## Computed Debye temperature, density, longitudinal speed of sound and shear modulus for crystals of the Cu3Au type

Here we compare 13 crystals of the Cu3Au type by their Debye temperature, density, longitudinal speed of sound and shear modulus. Every value comes from a MACE-MPA-0 calculation in MACE 0.3.16.

| crystal | elastic Debye temperature (K) | density (g/cm³) | longitudinal speed of sound (km/s) | shear modulus (GPa) |
|---|---|---|---|---|
| YGa3 | 310.5 | 6.30 | 4.3 | 41 |
| LiCd3 | 180.7 | 6.92 | 2.9 | 15 |
| YSn3 | 181.0 | 7.01 | 3.5 | 18 |
| Ac3La | 146.1 | 7.87 | 2.6 | 19 |
| NaPb3 | 125.3 | 8.97 | 2.4 | 12 |
| Ni3Ge | 450.6 | 9.03 | 5.8 | 84 |
| Co3Rh | 478.4 | 9.69 | 5.9 | 106 |
| Co3Tc | 494.1 | 9.87 | 6.0 | 112 |
| VRu3 | 451.3 | 10.66 | 6.2 | 113 |
| Fe3Au | 325.7 | 11.19 | 4.7 | 60 |
| Pd3Ru | 344.5 | 11.71 | 4.9 | 76 |
| TaCo3 | 446.5 | 12.18 | 5.7 | 117 |
| TiPt3 | 342.3 | 17.15 | 4.8 | 112 |

Crystals with a higher shear modulus mostly have a higher density as well. Compare YGa3 with NaPb3. The shear modulus is higher for YGa3, 41 GPa against 12 GPa, and still the density of YGa3 is lower: 6.30 g/cm³ against 8.97 g/cm³.